This table gives calculated formation energy and lattice parameter a for 6 crystals of space group Immm. The method is PBE+D3(BJ), and the calculations were done in GPAW. The mean atomic mass is given for reference. It is derived from the formula, not computed.

| crystal | formation energy (eV/atom) | mean atomic mass (u) | a (Å) |
|---|---|---|---|
| CuSbSe2 | 0.0990 | 85.81 | 3.746 |
| NaLi2F3 | −2.8933 | 15.64 | 2.957 |
| IrP4 | 0.0431 | 63.22 | 3.285 |
| CoP4 | −0.0078 | 36.57 | 3.254 |
| RhP4 | −0.0086 | 45.36 | 3.117 |
| Na2LiF3 | −2.8241 | 18.32 | 3.106 |

CuSbSe2 has the largest lattice parameter a in the table, 3.746 Å. The smallest lattice parameter a belongs to NaLi2F3, at 2.957 Å. The order by formation energy and the order by lattice parameter a agree for every crystal in the table. Replacing one element by the next one down its group gives no steady change in the lattice parameter a: CoP4 3.254 Å, RhP4 3.117 Å, IrP4 3.285 Å.